# Calculated distance to the site's neighbours and change in volume per atom for point defects in crystals that contain niobium

The table lists distance to the site's neighbours and change in volume per atom for 10 point defects in crystals that contain niobium, calculated with PET-OMAD-S in UPET.

| crystal | crystal structure | defect | mean distance to neighbours (Å) | change in volume (%) |
|---|---|---|---|---|
| Ti3Ta2Nb3C4 | P3m1 | 25% Cl | 2.758 | 12.205 |
| Sr2TiNbO6 | P4/mmm | 8.33% As | 2.351 | 8.131 |
| TaNbCN | P3m1 | 25% P | 2.353 | 5.889 |
| NbAl2Ru | I-4m2 | 20% Zr | 2.823 | 1.281 |
| TaNb4N5 | P-6m2 | 20% C | 2.220 | 1.157 |
| Ta4NbC5 | R-3m | 6.67% B | 2.251 | 0.502 |
| Nb3Ga | Pm-3n | 25% Al | 2.864 | 0.333 |
| TaNb3As2P2 | Cm | 25% S | 2.525 | −0.410 |
| Zr2TaNbN4 | Pmm2 | 12.5% Sc | 2.254 | −0.476 |
| NbVW2 | P2/m | 12.5% Re | 2.711 | −0.570 |

- Here the change in volume per atom says little about the distance to the site's neighbours.
- Nb3Ga with 25% Al has the largest distance to the site's neighbours (2.864 Å), TaNb4N5 with 20% C the smallest distance to the site's neighbours (2.220 Å).
- The 3 crystals that contain nitrogen have a mean distance to the site's neighbours of 2.276 Å, the others one of 2.612 Å.